This table collects calculated density and effective hole mass for 8 crystals of three elements, obtained with optB88-vdW in CP2K 2026.2.

<table>
<tr><th>crystal</th><th>structure</th><th>density (g/cm³)</th><th>hole mass (mₑ)</th></tr>
<tr><td>MgZn3Te4</td><td>P3m1</td><td>4.9</td><td>0.23</td></tr>
<tr><td>Mg4ZrN4</td><td>P-43m</td><td>3.3</td><td>1.21</td></tr>
<tr><td>LaTlTe2</td><td>R-3m</td><td>6.4</td><td>0.26</td></tr>
<tr><td>CaSnO2</td><td>P4mm</td><td>4.3</td><td>1.24</td></tr>
<tr><td>HfNF</td><td>Pmn2_1</td><td>8.7</td><td>0.86</td></tr>
<tr><td>CsLaTe2</td><td>R-3m</td><td>5.0</td><td>0.44</td></tr>
<tr><td>Hf3GeO8</td><td>P2/m</td><td>8.6</td><td>1.84</td></tr>
<tr><td>CsSnCl3</td><td>cubic perovskite</td><td>3.4</td><td>0.11</td></tr>
</table>

Comparing the effective hole mass with the density across the table reveals no clear pattern.